The table below lists the mean nearest-neighbour distance and surface energy of 15 films that contain phosphorus, all calculated with PET-MAD-S 1.6 in UPET 0.3.1.

```
crystal         crystal structure    film  mean nearest-neighbour distance (Å)  surface energy (J/m²)
HfMoP(10-10)                P-62m  18.0 Å                                2.555                  2.361
BP(110)               zinc blende   4.8 Å                                1.921                  2.099
AlGa2P3(11-20)               P3m1   9.7 Å                                2.338                  0.932
AlGaInP3(010)                Imm2   6.0 Å                                2.388                  0.906
Ga4InP5(010)                   Cm   5.8 Å                                2.350                  0.881
Ga3In2P5(010)                  Cm   6.0 Å                                2.379                  0.831
Ca2P(11-20)                  R-3m  14.6 Å                                2.778                  0.817
GaAlP2(11-20)                 R3m   3.9 Å                                2.287                  0.764
BaCu2AsP(100)                I4mm   8.2 Å                                2.526                  0.758
AlGa4P5(100)                I-4m2   3.9 Å                                2.290                  0.733
Ga3SbAsP(010)                  Cm   8.2 Å                                2.412                  0.636
In2AsP(11-20)                 R3m   4.2 Å                                2.525                  0.533
In2SbP(11-20)                P3m1   8.7 Å                                2.601                  0.403
K4BeAsP(11-20)                R3m  14.2 Å                                2.705                  0.359
InBP2(11-20)                  R3m   3.7 Å                                2.040                  0.242
```

Surface energy and mean nearest-neighbour distance show no clear connection in this set of crystals. HfMoP(10-10) and BaCu2AsP(100) are close in mean nearest-neighbour distance, 2.555 Å against 2.526 Å. In surface energy they sit well apart, 2.361 J/m² against 0.758 J/m². The mean nearest-neighbour distance runs from 1.921 Å for BP(110) up to 2.778 Å for Ca2P(11-20).